Point defects in crystals that contain silicon: change in volume per atom and distance to the site's neighbours

The following table gives the calculated change in volume per atom and distance to the site's neighbours for each of 17 point defects in crystals that contain silicon. All values were obtained with PBE in VASP.

\begin{tabular}{lrrrr}
\hline
crystal & crystal structure & defect & change in volume (\%) & mean distance to neighbours (Å) \\
\hline
ZnSiN2 & P3m1 & Bi-doped, +1.2\% biaxial strain in the (0001) plane, cell of 36 atoms & 1.0 & 2.16 \\
PdPtSi2 & Pmn2\_1 & 12.5\% Sb & 5.0 & 2.78 \\
Si11Ge & P-4m2 & 9.09\% Al & 2.3 & 2.49 \\
TiSiC2 & P3m1 & Ta-doped, cell of 36 atoms & 0.6 & 2.05 \\
Si4SnC5 & I-4m2 & 10\% B & 1.8 & 2.09 \\
LaSi2 & I4\_1/amd & Lu-doped, cell of 30 atoms & -1.5 & 3.18 \\
RuSi & P2\_13 & Ni-doped, cell of 32 atoms & -0.9 & 2.67 \\
SiGe & P3m1 & In-doped, cell of 32 atoms & 2.0 & 2.57 \\
WSi2 & I4/mmm & Sb-doped, cell of 27 atoms & 2.8 & 2.72 \\
V6GaSi & Pm-3 & As-doped, cell of 32 atoms & 0.3 & 2.67 \\
ZrHfTi2Si4 & Pm & 25\% As & 2.1 & 2.71 \\
SiGe3 & P3m1 & 16.7\% As & 2.0 & 2.50 \\
Si3GeO8 & C2/m & 12.5\% F & 8.1 & 1.99 \\
HfPtSi & Pnma & Ni-doped, cell of 24 atoms & -1.1 & 2.43 \\
TaSi3C4 & P3m1 & In-doped, cell of 32 atoms & 3.0 & 2.16 \\
Ge2SiN4 & P2\_1/m & O-doped, cell of 28 atoms & 2.1 & 1.91 \\
Si4Ge7Sn3 & R3m & 14.3\% C & -8.0 & 2.28 \\
\hline
\end{tabular}

No consistent connection between the distance to the site's neighbours and the change in volume per atom can be discerned in these data. Of the crystals in the table, Si3GeO8 with 12.5% F has the largest change in volume per atom, at 8.1 %, and Si4Ge7Sn3 with 14.3% C the smallest, at -8.0 %.